The table below lists the mean nearest-neighbour distance and density of 9 crystals of space group P4/mmm that contain sulfur, calculated with r2SCAN+rVV10 in the unnamed plane-wave code. Unlike the other columns, the mean atomic mass is derived from the formula rather than from the calculations.

```
crystal,mean nearest-neighbour distance (Å),mean atomic mass (u),density (g/cm³)
Hg4Te2SeS,2.910,146,9.7
Zn2In2Se3S,2.752,79,6.3
Pb4Te2SeS,3.145,149,8.0
Sn4Te2SeS,3.064,105,6.1
CdPbS2,2.848,96,6.9
Sn2Pb2TeSe2S,2.998,121,7.0
Cd4Te2SeS,2.905,102,6.9
Mg2ZnCdS4,2.615,44,4.1
Cd2SeS,2.770,84,6.5
```

As a rule, though with some exceptions, the mean atomic mass is higher for crystals whose density is higher. The tendency does not hold for CdPbS2 and Sn4Te2SeS: CdPbS2 has the higher density of the two, 6.9 g/cm³ against 6.1 g/cm³, but its mean atomic mass, 96 u, is lower than that of Sn4Te2SeS, 105 u. Volume per atom explains why Sn4Te2SeS is less dense than CdPbS2 even with heavier atoms. The values are 28.80 Å³ for Sn4Te2SeS and 23.16 Å³ for CdPbS2. Averaged over the 5 crystals that contain tellurium, the density is 7.5 g/cm³. The remaining crystals give a mean of 6.0 g/cm³. Such calculations leave open whether all the crystals listed can be made, and some exist only as theoretical structures.